Using SevenNet-0+D3(BJ) in SevenNet, we calculate the maximum zone-centre phonon frequency without LO shift and mean nearest-neighbour distance for each of 10 crystals that contain antimony. The table shows the values.

| crystal | structure | max. phonon at Γ, no LO shift (cm⁻¹) | mean nearest-neighbour distance (Å) |
|---|---|---|---|
| Al4GaSb2P3 | R3m | 442.7 | 2.423 |
| AlGaSbAs | P3m1 | 310.9 | 2.525 |
| In6BSb7 | R3 | 479.7 | 2.617 |
| Sb2Se3 | Pnma | 192.9 | 2.713 |
| Ga2In3Sb5 | C2 | 184.2 | 2.716 |
| In4Sb3P | P-4m2 | 269.1 | 2.738 |
| AlIn6Sb7 | R3 | 281.5 | 2.777 |
| Sb4Te3S3 | C2/m | 224.0 | 2.786 |
| Sb2Te3 | R-3m | 168.1 | 3.033 |
| KCdSb | P4/nmm | 130.7 | 3.153 |

Sorting the rows by maximum zone-centre phonon frequency without LO shift shows that the mean nearest-neighbour distance mostly drops along the way, so a higher maximum zone-centre phonon frequency without LO shift tends to mean a smaller mean nearest-neighbour distance. AlIn6Sb7 and Sb2Se3 go against this tendency. The maximum zone-centre phonon frequency without LO shift of AlIn6Sb7 is higher (281.5 cm⁻¹ against 192.9 cm⁻¹), yet its mean nearest-neighbour distance is larger (2.777 Å against 2.713 Å).